Calculated distance to the site's neighbours and change in volume per atom for point defects in crystals that contain zinc

Here you will find 9 point defects in crystals that contain zinc, each with its distance to the site's neighbours and change in volume per atom as calculated in VASP at the rSCAN level.

```
crystal     crystal structure                      defect  mean distance to neighbours (Å)  change in volume (%)
ZnAu3                    Cmce                    8.33% In                            2.907                  1.99
ZnAu                CsCl type  In-doped, cell of 32 atoms                            2.835                  1.76
ZnS               zinc blende                    12.5% Br                            2.797                  4.53
Mg2ZnCdS4                R-3m                    6.25% Cl                            2.779                  1.09
ZnSnSb2                 I-42d                      25% Al                            2.683                 −2.76
ZnCdTe2                  P3m1                      25% As                            2.601                 −5.86
ZnSnAsP                  Pmm2  Cd-doped, cell of 32 atoms                            2.575                  1.53
RbZn4As3               P4/mmm                      25% Ga                            2.573                  3.82
MgZn3Cd2O6               P3m1  Ag-doped, cell of 36 atoms                            2.239                  1.65
```

The largest change in volume per atom belongs to ZnS with 12.5% Br, and the smallest to ZnCdTe2 with 25% As. In this table, the distance to the site's neighbours and the change in volume per atom show no clear relation.